Below are density of states near the Fermi level, density, formation energy and mean nearest-neighbour distance for 15 crystals of space group Cm that contain carbon. All numbers come from r2SCAN calculations run in VASP.

| crystal | DOS within 0.2 eV of the Fermi level (states/eV per atom) | density (g/cm³) | formation energy (eV/atom) | mean nearest-neighbour distance (Å) |
|---|---|---|---|---|
| Si3Sn2C3 | 0.1 | 4.84 | 0.4877 | 1.9124 |
| Ta4VCN4 | 0.4 | 13.26 | -1.1302 | 2.1742 |
| Si4Ge4SnC | 0.1 | 4.47 | 0.2029 | 2.2385 |
| TaMo3CN | 0.5 | 10.88 | -0.3148 | 2.1140 |
| Hf2Ti2CN3 | 0.3 | 9.76 | -1.7812 | 2.1850 |
| GePb6C | 0.4 | 9.44 | 0.3845 | 2.5628 |
| SiSn3C2 | 0.3 | 5.81 | 0.6540 | 2.0574 |
| GeSn6C | 0.2 | 5.85 | 0.4008 | 2.4508 |
| Si3Sn6C | 0.1 | 5.23 | 0.4109 | 2.4443 |
| Si2GeSnC2 | 0.1 | 4.95 | 0.2915 | 2.0207 |
| Si3Sn5C2 | 0.3 | 5.60 | 0.5047 | 2.2263 |
| Si3Pb5C2 | 0.4 | 8.03 | 0.4679 | 2.3550 |
| GePb2C | 0.1 | 8.36 | 0.9003 | 2.4256 |
| Si4GeSn2C | 0.1 | 4.33 | 0.2869 | 2.2064 |
| GeSn2C | 0.1 | 6.16 | 0.5447 | 2.3178 |

Of all entries, Ta4VCN4 has the highest density (13.26 g/cm³) and Si4GeSn2C the lowest (4.33 g/cm³). Crystals with a higher density mostly have a higher density of states near the Fermi level as well, though not in every case. GePb2C and Si3Sn5C2 go against this: GePb2C has the higher density (8.36 g/cm³ against 5.60 g/cm³), yet its density of states near the Fermi level is lower, 0.1 states/eV per atom against 0.3 states/eV per atom.